# Crystals that contain indium and their calculated volumes per atom

Listed below are the volumes per atom of 9 crystals that contain indium. The numbers come from calculations with PET-OMAD-S as the method and UPET 0.3.1 as the code. Unlike the other columns, the mean atomic mass needs no calculation. It is fixed by the chemical formula.

```
crystal	structure	mean atomic mass (u)	volume per atom (Å³)
Y6ScInN8	C2/m	50.3	13.7
Ga2InN3	I-4m2	49.4	12.7
In2AgAuPd2	P3m1	124.6	17.0
In4AsP3	Pm	78.4	26.1
ScIn3N4	P3m1	55.7	15.1
Al2In	CdI2 type	56.3	19.5
InNi2Sb	Pmn2_1	88.5	16.1
Ga2In2SbAs2P	C2	84.0	25.9
Al3Ga3In2N8	Pm	39.5	12.0
```

In most pairs of crystals, the one with the higher mean atomic mass also has the larger volume per atom. Compare In2AgAuPd2 with In4AsP3: although In2AgAuPd2 has the higher mean atomic mass, 124.6 u as opposed to 78.4 u, its volume per atom (17.0 Å³) is smaller than that of In4AsP3 (26.1 Å³). The comparison of InNi2Sb with Al2In shows yet another exception of the same kind. With 88.5 u, InNi2Sb has the higher mean atomic mass (against 56.3 u for Al2In), and still its volume per atom, 16.1 Å³, is smaller than the 19.5 Å³ obtained for Al2In.

Calculations of this kind do not show whether all of these crystals can be made, and some of them exist only on paper.